Calculated elastic constant C13, transverse speed of sound and elastic constant C12 of crystals of three elements

The table lists the elastic constant C13, transverse speed of sound and elastic constant C12 of 20 crystals of three elements, calculated with PBEsol in the unnamed code.

| crystal | C13 (GPa) | transverse speed of sound (km/s) | C12 (GPa) |
|---|---|---|---|
| RbGaTe2 (P6_3/mmc) | 18 | 1.4 | 32.1 |
| GaAlAs2 (P3m1) | 33 | 3.0 | 47.5 |
| In2SbAs (P-4m2) | 39 | 2.0 | 24.9 |
| ZnHgSe2 (P6_3mc) | 40 | 1.7 | 44.3 |
| Y3Zn2Cu (P4/mmm) | 52 | 2.4 | 55.1 |
| GaIn3N4 (R3m) | 86 | 2.9 | 101.2 |
| La4Y2O9 (R3) | 87 | 2.5 | 138.4 |
| Ti2AlMo (P4/mmm) | 100 | 3.3 | 113.1 |
| Mn2ZnO6 (P-31m) | 101 | 3.7 | 143.2 |
| InCuAu2 (P-6m2) | 105 | 1.1 | 118.5 |
| TiVGe (P-62m) | 117 | 3.2 | 130.4 |
| Al3Co4Si (R3) | 127 | 3.9 | 127.3 |
| Ti2VC3 (I4/mmm) | 127 | 6.2 | 188.2 |
| LuGaO3 (P6_3cm) | 141 | 3.1 | 117.2 |
| HfNbB2 (R-3m) | 153 | 3.6 | 118.1 |
| HfVN2 (P-6m2) | 164 | 3.8 | 181.3 |
| AlCu2W (P4/mmm) | 165 | 2.8 | 129.5 |
| CoRuSi2 (P4/mmm) | 165 | 3.4 | 203.7 |
| Cu2PtW (P4/mmm) | 212 | 1.5 | 243.1 |
| HfNbN2 (P6_3/mmc) | 213 | 3.5 | 189.6 |

The highest elastic constant C12 in the table belongs to Cu2PtW, at 243.1 GPa, and the lowest elastic constant C12 to In2SbAs, at 24.9 GPa. Crystals with a higher elastic constant C12 tend to have a higher elastic constant C13 as well. A departure from this pattern appears for La4Y2O9 and LuGaO3. The elastic constant C12 is higher for La4Y2O9 (138.4 GPa) than for LuGaO3 (117.2 GPa), yet the elastic constant C13 is lower for La4Y2O9 (87 GPa) than for LuGaO3 (141 GPa). For the 4 crystals that contain gallium, the mean elastic constant C12 is 74.5 GPa. The remaining crystals average 134.3 GPa. Ti2VC3 and HfNbN2 match closely in elastic constant C12 (188.2 GPa, 189.6 GPa) but not in elastic constant C13 (127 GPa, 213 GPa).